Calculated values of mean nearest-neighbour distance and formation energy for crystals that contain calcium

The table lists the mean nearest-neighbour distance and formation energy of 11 crystals that contain calcium, calculated with MACE-MPA-0 in MACE.

```
crystal       structure  mean nearest-neighbour distance (Å)  formation energy (eV/atom)
CaMgCuO3           Imm2                               2.0033                     -2.0526
Ca2HfO4            Pbam                               2.1801                     -3.4212
BaCaSn2O6        P4/mmm                               2.2187                     -2.2811
CaRuO3           I4/mcm                               2.0744                     -1.9131
Ca2ZrSnO6         Fm-3m                               2.2173                     -2.7540
Ca10ZnCdO12        C2/m                               2.3615                     -2.7860
Ba2CaZr3O9         Cmmm                               2.2735                     -3.3261
SrCaTiPtO6          I-4                               2.0813                     -2.4721
CaTl3        Cu3Au type                               3.4505                     -0.2494
Ca2TaBiO6          Amm2                               2.0198                     -2.6229
K3Ca2Cl7         I4/mmm                               2.8485                     -2.2788
```

No clear relation between the mean nearest-neighbour distance and the formation energy was found in this table. Of the crystals in the table, CaTl3 had the largest mean nearest-neighbour distance (3.4505 Å) and CaMgCuO3 the smallest mean nearest-neighbour distance (2.0033 Å).